### Computed minimum direct gaps in a set of crystals that contain aluminium

This table holds calculated minimum direct gaps for 9 crystals that contain aluminium. The method was r2SCAN, and the program GPAW 26.7.0. The column for mean atomic mass is obtained from the formula of each crystal and not from the calculations.

\begin{tabular}{lrr}
\hline
crystal & mean atomic mass (u) & minimum direct gap (eV) \\
\hline
AlIn2AsP2 (Cm) & 66 & 1.38 \\
AlSiP3 (Pnma) & 30 & 1.53 \\
AlIn3P4 (P-43m) & 62 & 1.69 \\
AlIn2P3 (Imm2) & 58 & 1.79 \\
SrLi3AlTe4 (P-43m) & 72 & 1.98 \\
Na3AlP2 (Ibam) & 26 & 2.20 \\
YScAlInN4 (Cm) & 41 & 2.20 \\
Al5InN6 (Cm) & 28 & 3.19 \\
AlF3 (R-3c) & 21 & 9.02 \\
\hline
\end{tabular}

In general, the mean atomic mass is lower where the minimum direct gap is larger. SrLi3AlTe4 and AlSiP3 do not follow the tendency. The minimum direct gap is 1.98 eV for SrLi3AlTe4 and 1.53 eV for AlSiP3, so larger for SrLi3AlTe4, while the mean atomic mass of SrLi3AlTe4 (72 u) is higher than that of AlSiP3 (30 u). Averaged over the 5 crystals that contain phosphorus, the minimum direct gap is 1.72 eV, against 4.10 eV for the remaining crystals.

Calculations of this kind do not show whether all of these crystals can be made, and some of them exist only on paper.